Minimum direct gaps of crystals with the cubic perovskite structure

Here you find calculated minimum direct gaps for 10 crystals with the cubic perovskite structure. The method is HSE06@PBE, and the program is GPAW. The structures used here come from an earlier relaxation with PBEsol, which is another method. The mean atomic mass is taken from the formula. It is not a result of the calculations.

```
crystal  minimum direct gap (eV)  mean atomic mass (u)
LiSrH3                      4.05                  19.5
LaAlO3                      5.35                  42.8
BaNaF3                      8.39                  43.5
LiTaO3                      4.92                  47.2
GeSnO3                      3.69                  47.9
NaTaO3                      4.83                  50.4
KCdCl3                      4.04                  51.6
KTaO3                       4.53                  53.6
CsPbF3                      3.66                  79.4
TlPbBr3                     1.90                 130.3
```

Crystals with a higher mean atomic mass tend to have a smaller minimum direct gap. Take LiTaO3 and LiSrH3. The mean atomic mass of LiTaO3 is higher (47.2 u vs. 19.5 u), but its minimum direct gap is larger (4.92 eV vs. 4.05 eV). This goes against the trend. Compare KTaO3 with GeSnO3 as well. The mean atomic mass is 53.6 u for KTaO3 and 47.9 u for GeSnO3. So KTaO3 has the higher mean atomic mass. But the minimum direct gap of KTaO3 (4.53 eV) is larger than that of GeSnO3 (3.69 eV). This is a further exception. In the series LiTaO3 4.92 eV, NaTaO3 4.83 eV, KTaO3 4.53 eV, one element is replaced by the next one down its group. Each time, the minimum direct gap decreases.